The following 7 crystals of space group P4/mmm that contain oxygen were calculated with PBEsol in SIESTA, and the table reports their band gap and effective electron mass. Before these calculations, all structures were relaxed with r2SCAN. The mean atomic mass requires no calculation beyond the chemical formula of each crystal.

| crystal | mean atomic mass (u) | band gap (eV) | electron mass (mₑ) |
|---|---|---|---|
| BaCaHf2O6 | 63.0 | 3.53 | 0.46 |
| Sr3Hf2TiO9 | 54.1 | 1.83 | 0.66 |
| Sr3ZrHf2O9 | 57.0 | 3.36 | 0.49 |
| BaCaTi2O6 | 36.9 | 1.76 | 0.55 |
| BaZrGa2O6 | 46.4 | 1.54 | 0.60 |
| Ba2ZrSnO6 | 58.1 | 3.05 | 0.39 |
| Ca2ZrHfO6 | 44.6 | 3.32 | 0.49 |

The band gaps range from 1.54 eV for BaZrGa2O6 to 3.53 eV for BaCaHf2O6. The effective electron masses and band gaps broadly run against each other: where the effective electron mass is larger, the band gap is mostly smaller. Sr3ZrHf2O9 and Ba2ZrSnO6 run counter to this tendency. Sr3ZrHf2O9 has the larger effective electron mass of the two, 0.49 mₑ against 0.39 mₑ, but a larger band gap, 3.36 eV against 3.05 eV. For the 4 entries that contain hafnium, the band gap averages 3.01 eV. The corresponding mean for the other entries is 2.12 eV.